## Electron affinity, minimum direct gap and ionisation energy across films that contain arsenic

I ran AM05 calculations in Quantum ESPRESSO for 6 films that contain arsenic, and the table collects their electron affinity, minimum direct gap and ionisation energy. Before these calculations, the structures had been relaxed with PBE.

```json
[
  {"crystal": "Al5Sb2As3(110)", "crystal structure": "–", "film": "10 Å, Sb at the surface", "electron affinity (eV)": 4.439, "minimum direct gap (eV)": 1.048, "ionisation energy (eV)": 4.70},
  {"crystal": "Al5As3P2(110)", "crystal structure": "–", "film": "10 Å, P at the surface", "electron affinity (eV)": 4.571, "minimum direct gap (eV)": 1.225, "ionisation energy (eV)": 5.36},
  {"crystal": "AlAs(110)", "crystal structure": "–", "film": "10 Å, As at the surface", "electron affinity (eV)": 4.517, "minimum direct gap (eV)": 1.281, "ionisation energy (eV)": 5.30},
  {"crystal": "Al6As5P(10-10)", "crystal structure": "P31m", "film": "6.0 Å", "electron affinity (eV)": 4.428, "minimum direct gap (eV)": 1.327, "ionisation energy (eV)": 5.44},
  {"crystal": "Al2GaAs2P(010)", "crystal structure": "Cm", "film": "8.0 Å", "electron affinity (eV)": 4.119, "minimum direct gap (eV)": 1.382, "ionisation energy (eV)": 5.29},
  {"crystal": "Al2InAs2P(100)", "crystal structure": "Imm2", "film": "8.2 Å", "electron affinity (eV)": 4.037, "minimum direct gap (eV)": 1.534, "ionisation energy (eV)": 5.24}
]
```

As a rule, the larger the minimum direct gap, the smaller the electron affinity, although the trend is not strict. Al5As3P2(110) does not fit the trend. Compared with Al5Sb2As3(110), its minimum direct gap is larger (1.225 eV against 1.048 eV), while its electron affinity is larger (4.571 eV against 4.439 eV). Electron affinity ranges from 4.037 eV for Al2InAs2P(100) up to 4.571 eV for Al5As3P2(110).